We collect here the Debye temperature, linear thermal expansion coefficient at 300 K and mean nearest-neighbour distance of 7 crystals of space group Cmmm. Each value was computed with PET-OMAD-S using UPET 0.3.1.

```
crystal	elastic Debye temperature (K)	linear thermal expansion at 300 K (×10⁻⁶/K)	mean nearest-neighbour distance (Å)
TiSi3O8	1031.75	4.9	1.792
Si2SnPbO8	599.25	5.0	1.846
ScHfCo4Si4	519.13	8.1	2.345
ZrHfCo4Si4	513.42	8.1	2.345
Al4RuOs	512.68	8.4	2.590
Al3Pt5	304.78	11.2	2.601
SrCaPd4P4	363.94	15.1	2.491
```

Where the mean nearest-neighbour distance is larger, the Debye temperature is usually lower. Al4RuOs runs against this tendency when compared with SrCaPd4P4. Its mean nearest-neighbour distance is larger, with 2.590 Å as opposed to 2.491 Å. Its Debye temperature, however, is higher, with 512.68 K as opposed to 363.94 K. The mean nearest-neighbour distance ranges from 1.792 Å for TiSi3O8 to 2.601 Å for Al3Pt5.